The table lists distance to the site's neighbours, change in volume per atom and density of states near the Fermi level for 6 point defects in crystals that contain rhenium. All values were calculated with PBE+D3(BJ) in the unnamed plane-wave code.

```
crystal    crystal structure                      defect  mean distance to neighbours (Å)  change in volume (%)  DOS within 0.4 eV of the Fermi level (states/eV per atom)
TiReMo2S8               Pmm2   N-doped, cell of 24 atoms                             1.98                 -0.83                                                        0.5
ReMo3S8                 Pmm2  Bi-doped, cell of 24 atoms                             2.62                  5.27                                                        0.4
ReSnS4                 P-6m2  Se-doped, cell of 24 atoms                             2.58                  0.81                                                        0.3
ReWMo2Se8               Imm2                     6.25% P                             2.43                 -2.15                                                        0.2
ReW3S8                  Pmm2                    6.25% Cl                             2.67                  1.97                                                        0.1
ReMoSe2S2                 Cm   N-doped, cell of 24 atoms                             2.01                 -1.03                                                        0.4
```

As a rule, a larger distance to the site's neighbours comes with a larger change in volume per atom. The rule is not strict. The tendency does not hold for ReWMo2Se8 with 6.25% P and N-doped TiReMo2S8. The distance to the site's neighbours is 2.43 Å for ReWMo2Se8 with 6.25% P and 1.98 Å for N-doped TiReMo2S8. The change in volume per atom is -2.15 % for ReWMo2Se8 with 6.25% P and -0.83 % for N-doped TiReMo2S8, so smaller for ReWMo2Se8 with 6.25% P. The distance to the site's neighbours ranges from 1.98 Å for N-doped TiReMo2S8 to 2.67 Å for ReW3S8 with 6.25% Cl.